For 18 crystals with the half-Heusler structure we calculated the band gap, density and volume per atom with rev-vdW-DF2 in CP2K 2026.2, and the results are in the table below.

| crystal | band gap (eV) | density (g/cm³) | volume per atom (Å³) |
|---|---|---|---|
| LiCdAs | 0.000 | 5.0 | 21.333 |
| LiAuSb | 0.000 | 8.0 | 22.442 |
| AlCuIr | 0.000 | 10.2 | 15.355 |
| LuPdBi | 0.000 | 11.1 | 24.504 |
| PdPtSi | 0.000 | 11.7 | 15.604 |
| LuPtBi | 0.000 | 13.0 | 24.695 |
| VRuSi | 0.000 | 6.4 | 15.517 |
| NbRuSi | 0.000 | 7.1 | 17.236 |
| TiNiSn | 0.477 | 7.1 | 17.610 |
| TiPdGe | 0.708 | 7.1 | 17.590 |
| HfPdSi | 0.732 | 9.4 | 18.476 |
| TiNiSi | 0.787 | 5.2 | 14.278 |
| TiPdSi | 0.846 | 6.0 | 16.781 |
| TiPtGe | 0.935 | 9.8 | 17.857 |
| LiAlC | 1.130 | 2.6 | 9.856 |
| LiGaC | 1.264 | 4.8 | 10.329 |
| LiZnP | 1.303 | 3.6 | 15.791 |
| LiMgP | 1.537 | 1.9 | 17.966 |

There is a rough trend that the density is lower where the band gap is larger. TiPtGe and LiCdAs do not follow this. The band gap of TiPtGe is larger (0.935 eV versus 0.000 eV), but its density of 9.8 g/cm³ is higher than the 5.0 g/cm³ of LiCdAs. The 6 crystals that contain lithium have a mean band gap of 0.872 eV, the others one of 0.374 eV.